The 11 point defects in crystals that contain niobium below are listed with their maximum gap near the Fermi level and maximum atomic spin moment, computed by r2SCAN in VASP 6.6.1. Before the calculations reported here, each structure was relaxed using PBEsol.

| crystal | crystal structure | defect | max. gap near the Fermi level (eV) | max. spin moment of an atom (μB) |
|---|---|---|---|---|
| LiNbO3 | R-3 | Nb vacancy, cell of 39 atoms | 2.360 | 0.87 |
| LiNbO2 | P6_3/mmc | Mo-doped, cell of 32 atoms | 1.363 | 0.45 |
| Li2NbAsO6 | R3 | W-doped, cell of 40 atoms | 2.691 | 0.56 |
| Y2TaNbO8 | C2 | Ba-doped, cell of 24 atoms | 3.932 | 0.18 |
| LaYNb2O8 | C2 | Ti-doped, cell of 24 atoms | 3.830 | 0.15 |
| Li7NbO6 | R3 | Pb-doped, cell of 28 atoms | 2.435 | 0.67 |
| ScNbSi2O8 | I-4m2 | Nb-on-Si antisite (site 2 of 2), cell of 36 atoms | 3.314 | 0.27 |
| La3NbO7 | Pnma | Sr-doped, cell of 44 atoms | 3.353 | 0.08 |
| Li2TaNbO6 | R3 | Hf-doped, cell of 40 atoms | 3.798 | 0.11 |
| Na2TaNbO6 | R3 | Hf-doped, cell of 40 atoms | 4.619 | 0.12 |
| LuNbSi2O8 | I-4m2 | B-doped, cell of 36 atoms | 2.779 | 0.19 |

Of the crystals listed, Hf-doped Na2TaNbO6 has the largest maximum gap near the Fermi level (4.619 eV) and Mo-doped LiNbO2 the smallest (1.363 eV). The table shows a broad inverse relation between maximum gap near the Fermi level and maximum atomic spin moment: a larger maximum gap near the Fermi level usually accompanies a smaller maximum atomic spin moment. A deviation: Ba-doped Y2TaNbO8 has maximum gap near the Fermi level 3.932 eV and maximum atomic spin moment 0.18 μB, while Sr-doped La3NbO7 has maximum gap near the Fermi level 3.353 eV and maximum atomic spin moment 0.08 μB. Although the maximum gap near the Fermi level of Ba-doped Y2TaNbO8 is larger, its maximum atomic spin moment is larger.